The table below lists the band gap, ionisation energy and electron affinity of 9 films with (100) faces, all calculated with HSE06@PBE in GPAW. Before these calculations, the crystal structures had been relaxed with r2SCAN.

| crystal | crystal structure | film | band gap (eV) | ionisation energy (eV) | electron affinity (eV) |
|---|---|---|---|---|---|
| CsRbO2(100) | Imm2 | 8.4 Å | 2.351 | 3.171 | 0.82 |
| ZrSe2(100) | Pca2_1 | 13.3 Å | 1.736 | 4.560 | 2.82 |
| SiGe2(100) | Imma | 5.9 Å, H-capped | 2.182 | 4.996 | 2.81 |
| BaH2(100) | Pnma | 6.6 Å | 3.644 | 5.398 | 1.75 |
| ZnCdHgTe3(100) | Imm2 | 9.0 Å | 1.768 | 5.496 | 3.73 |
| AlGa4P5(100) | Imm2 | 5.8 Å | 1.146 | 5.944 | 4.80 |
| Cd3SeS2(100) | Imm2 | 6.3 Å | 2.519 | 6.409 | 3.89 |
| GaAlN2(100) | Pca2_1 | 10.9 Å | 3.419 | 6.520 | 3.10 |
| NaSbO3(100) | Pnma | 8.2 Å | 2.567 | 7.522 | 4.95 |

Looking down the column, NaSbO3(100) has the largest electron affinity in the table (4.95 eV), while CsRbO2(100) has the smallest (0.82 eV). One trend stands out: when the electron affinity is larger, the ionisation energy is in most cases higher too. Exceptions do occur, such as ZrSe2(100) compared with BaH2(100). With 2.82 eV against 1.75 eV, ZrSe2(100) has the larger electron affinity, but its ionisation energy (4.560 eV) is lower than that of BaH2(100) (5.398 eV).